## Calculated values: densities of states near the Fermi level of crystals of space group R3m

We calculated the densities of states near the Fermi level of 13 crystals of space group R3m with PBE in Quantum ESPRESSO 7.5. The table collects the results. Mean atomic masses are taken from the formulas, not from the calculations.

| crystal | DOS within 0.2 eV of the Fermi level (states/eV per atom) | mean atomic mass (u) |
|---|---|---|
| InAu2BiSb2 | 0.433 | 160.2 |
| ZrTi2MoN4 | 0.465 | 42.4 |
| Ga4As3N | 0.083 | 64.7 |
| Ni3Sn2PCl | 0.493 | 68.6 |
| Al3Sb2As3P2 | 0.242 | 61.1 |
| In4As3N | 0.109 | 87.3 |
| ZrHfTi2N4 | 0.354 | 52.7 |
| Ti2NbMoC4 | 0.392 | 41.6 |
| InAu2SnSb2 | 0.437 | 145.2 |
| Ge3Sn | 0.078 | 84.1 |
| ZrNbPb2O6 | 0.399 | 69.5 |
| Al2In3BiAs4 | 0.096 | 90.7 |
| TaNb2WP4 | 0.857 | 84.3 |

Of all entries, TaNb2WP4 has the highest density of states near the Fermi level and Ge3Sn the lowest density of states near the Fermi level, with 0.857 states/eV per atom and 0.078 states/eV per atom. No clear relation between mean atomic mass and density of states near the Fermi level appears in these data.

Not all of these crystals are necessarily accessible in practice. Some exist only on paper, and the calculations do not settle this.